### Crystals of space group Imm2 that contain arsenic: lattice parameter a and density

Below are the lattice parameter a and density of 12 crystals of space group Imm2 that contain arsenic. They were calculated with Quantum ESPRESSO 7.5, using PBEsol.

```
crystal,a (Å),density (g/cm³)
In2BAsP2,3.834,5.0
Al2In3As5,4.186,5.0
Nb6AsP5,3.330,6.9
Ga2InAs3,4.100,5.4
GaIn2As2N,3.845,6.0
Al3Ga2AsN4,3.275,4.6
AlInBAs3,3.823,5.0
Ga5As3P2,3.942,4.9
In5As3P2,4.246,5.3
Al2In5As6N,4.119,5.3
Ga2InSbAs2,4.185,5.5
Al2In3As2P3,4.084,4.4
```

The largest lattice parameter a was found for In5As3P2, at 4.246 Å. The smallest lattice parameter a belonged to Al3Ga2AsN4, at 3.275 Å. Comparing lattice parameter a with density for these crystals gave no clear tendency in either direction.

It was not shown by calculations of this kind that all of these crystals can be made, and some exist only on paper.